The following entries cover 9 sheets that contain tellurium. Their ionisation energy, electron affinity and band gap are calculated values, obtained with HSE06@PBE in GPAW 26.7.0. The calculations start from structures relaxed beforehand with r2SCAN+rVV10.

```json
[
  {"crystal": "PbPTe3", "form": "2 layers", "ionisation energy (eV)": 5.32, "electron affinity (eV)": 3.868, "band gap (eV)": 1.5},
  {"crystal": "MoTe4Br", "form": "2 layers", "ionisation energy (eV)": 5.15, "electron affinity (eV)": 3.752, "band gap (eV)": 1.4},
  {"crystal": "GeSnBi4Te8", "form": "2 layers", "ionisation energy (eV)": 5.07, "electron affinity (eV)": 4.116, "band gap (eV)": 1.0},
  {"crystal": "BiSb5Te6Se3", "form": "2 layers", "ionisation energy (eV)": 5.03, "electron affinity (eV)": 4.277, "band gap (eV)": 0.8},
  {"crystal": "WMoTe3Se", "form": "2 layers", "ionisation energy (eV)": 5.01, "electron affinity (eV)": 3.587, "band gap (eV)": 1.4},
  {"crystal": "MoTe2", "form": "turned 180°, Te over a hollow", "ionisation energy (eV)": 4.95, "electron affinity (eV)": 3.457, "band gap (eV)": 1.5},
  {"crystal": "GeBiSbTe4", "form": "2 layers", "ionisation energy (eV)": 4.87, "electron affinity (eV)": 4.016, "band gap (eV)": 0.9},
  {"crystal": "WTe2", "form": "single layer", "ionisation energy (eV)": 4.76, "electron affinity (eV)": 3.289, "band gap (eV)": 1.5},
  {"crystal": "Sn2TeSe", "form": "2 layers", "ionisation energy (eV)": 4.54, "electron affinity (eV)": 3.311, "band gap (eV)": 1.2}
]
```

Splitting the table gives a mean band gap of 0.9 eV for the 3 crystals that contain bismuth and of 1.4 eV for all others. There is a general tendency for the electron affinity to be smaller in crystals with a larger band gap. Compared with Sn2TeSe, PbPTe3 has the larger band gap (1.5 eV against 1.2 eV) and yet the larger electron affinity (3.868 eV against 3.311 eV).